Calculated maximum zone-centre phonon frequency without LO shift, volume per atom and minimum optical phonon frequency of crystals of space group P-6m2

The following table contains calculated values of the maximum zone-centre phonon frequency without LO shift, volume per atom and minimum optical phonon frequency for 18 crystals of space group P-6m2. The calculations were carried out in the unnamed code with rVV10.

```json
[
  {"crystal": "RuBN2", "max. phonon at Γ, no LO shift (cm⁻¹)": 991.20, "volume per atom (Å³)": 12.242, "min. optical phonon at Γ (cm⁻¹)": -277},
  {"crystal": "Al2B2SbN3", "max. phonon at Γ, no LO shift (cm⁻¹)": 663.26, "volume per atom (Å³)": 14.623, "min. optical phonon at Γ (cm⁻¹)": -414},
  {"crystal": "InBPN", "max. phonon at Γ, no LO shift (cm⁻¹)": 718.09, "volume per atom (Å³)": 18.212, "min. optical phonon at Γ (cm⁻¹)": -143},
  {"crystal": "NbReMo2S8", "max. phonon at Γ, no LO shift (cm⁻¹)": 431.20, "volume per atom (Å³)": 18.905, "min. optical phonon at Γ (cm⁻¹)": 18},
  {"crystal": "ReSeS", "max. phonon at Γ, no LO shift (cm⁻¹)": 334.95, "volume per atom (Å³)": 19.769, "min. optical phonon at Γ (cm⁻¹)": 24},
  {"crystal": "MoSnS4", "max. phonon at Γ, no LO shift (cm⁻¹)": 397.94, "volume per atom (Å³)": 20.731, "min. optical phonon at Γ (cm⁻¹)": -26},
  {"crystal": "TiPBr", "max. phonon at Γ, no LO shift (cm⁻¹)": 420.12, "volume per atom (Å³)": 23.487, "min. optical phonon at Γ (cm⁻¹)": 12},
  {"crystal": "WMoTe2Se2", "max. phonon at Γ, no LO shift (cm⁻¹)": 277.91, "volume per atom (Å³)": 23.852, "min. optical phonon at Γ (cm⁻¹)": 22},
  {"crystal": "InBP2", "max. phonon at Γ, no LO shift (cm⁻¹)": 509.81, "volume per atom (Å³)": 24.215, "min. optical phonon at Γ (cm⁻¹)": -198},
  {"crystal": "WMoTe4", "max. phonon at Γ, no LO shift (cm⁻¹)": 271.40, "volume per atom (Å³)": 26.603, "min. optical phonon at Γ (cm⁻¹)": 22},
  {"crystal": "TiMo3Te8", "max. phonon at Γ, no LO shift (cm⁻¹)": 269.84, "volume per atom (Å³)": 27.006, "min. optical phonon at Γ (cm⁻¹)": 15},
  {"crystal": "NbWTe4", "max. phonon at Γ, no LO shift (cm⁻¹)": 243.55, "volume per atom (Å³)": 27.369, "min. optical phonon at Γ (cm⁻¹)": 21},
  {"crystal": "TiMoTe4", "max. phonon at Γ, no LO shift (cm⁻¹)": 268.78, "volume per atom (Å³)": 27.476, "min. optical phonon at Γ (cm⁻¹)": 21},
  {"crystal": "KGaSeS", "max. phonon at Γ, no LO shift (cm⁻¹)": 331.12, "volume per atom (Å³)": 29.100, "min. optical phonon at Γ (cm⁻¹)": 10},
  {"crystal": "InTe", "max. phonon at Γ, no LO shift (cm⁻¹)": 190.80, "volume per atom (Å³)": 37.090, "min. optical phonon at Γ (cm⁻¹)": 18},
  {"crystal": "YPbPI2", "max. phonon at Γ, no LO shift (cm⁻¹)": 339.61, "volume per atom (Å³)": 42.409, "min. optical phonon at Γ (cm⁻¹)": -94},
  {"crystal": "ScPbSbBr2", "max. phonon at Γ, no LO shift (cm⁻¹)": 285.26, "volume per atom (Å³)": 42.835, "min. optical phonon at Γ (cm⁻¹)": -90},
  {"crystal": "LuPbAsI2", "max. phonon at Γ, no LO shift (cm⁻¹)": 231.42, "volume per atom (Å³)": 43.643, "min. optical phonon at Γ (cm⁻¹)": -65}
]
```

A larger volume per atom tends to go with a lower maximum zone-centre phonon frequency without LO shift in this table. This does not hold for YPbPI2 and WMoTe4. The volume per atom of YPbPI2 is larger (42.409 Å³ against 26.603 Å³), but its maximum zone-centre phonon frequency without LO shift is higher (339.61 cm⁻¹ against 271.40 cm⁻¹). Similarly, the tendency is not reproduced in the comparison of ScPbSbBr2 with NbWTe4. Of the two, ScPbSbBr2 has the larger volume per atom (42.835 Å³, compared with 27.369 Å³ for NbWTe4), while its maximum zone-centre phonon frequency without LO shift (285.26 cm⁻¹) is higher than that of NbWTe4 (243.55 cm⁻¹). The 3 crystals that contain lead have a mean volume per atom of 42.962 Å³, the others one of 23.379 Å³. Of the crystals listed, LuPbAsI2 has the largest volume per atom, at 43.643 Å³, and RuBN2 the smallest, at 12.242 Å³. Frequencies given with a negative sign are imaginary. A structure for which such a frequency is found is not stable in this form.